We now look at 8 crystals that contain platinum. Their mean nearest-neighbour distance, density and density of states near the Fermi level, as given below, come from LDA calculations carried out in GPAW. We should keep in mind that the mean atomic mass comes from the formula alone, not from the calculations.

| crystal | structure | mean nearest-neighbour distance (Å) | density (g/cm³) | mean atomic mass (u) | DOS within 0.2 eV of the Fermi level (states/eV per atom) |
|---|---|---|---|---|---|
| Pt3Rh | Cmmm | 2.73 | 19.9 | 172.04 | 1.8 |
| AlCoPt | half-Heusler | 2.47 | 10.1 | 93.67 | 1.3 |
| FeNi3Pt4 | P-4m2 | 2.60 | 16.6 | 126.53 | 1.3 |
| PtMo3 | Cu3Au type | 2.75 | 13.6 | 120.73 | 0.8 |
| NbAlCuPt | F-43m | 2.66 | 10.9 | 94.63 | 0.6 |
| ZnPt | CsCl type | 2.60 | 16.0 | 130.23 | 0.5 |
| Ni2PdPtSi4 | Pm | 2.31 | 8.4 | 66.40 | 0.3 |
| PtSi2 | fluorite | 2.48 | 8.8 | 83.75 | 0.3 |

- The largest mean nearest-neighbour distance in the table belongs to PtMo3 (2.75 Å). The smallest mean nearest-neighbour distance belongs to Ni2PdPtSi4 (2.31 Å).
- There is a general tendency for the mean atomic mass to be higher in crystals whose mean nearest-neighbour distance is larger.
- Not every pair follows this. Although PtMo3 has a larger mean nearest-neighbour distance than ZnPt (2.75 Å against 2.60 Å), its mean atomic mass is lower (120.73 u against 130.23 u).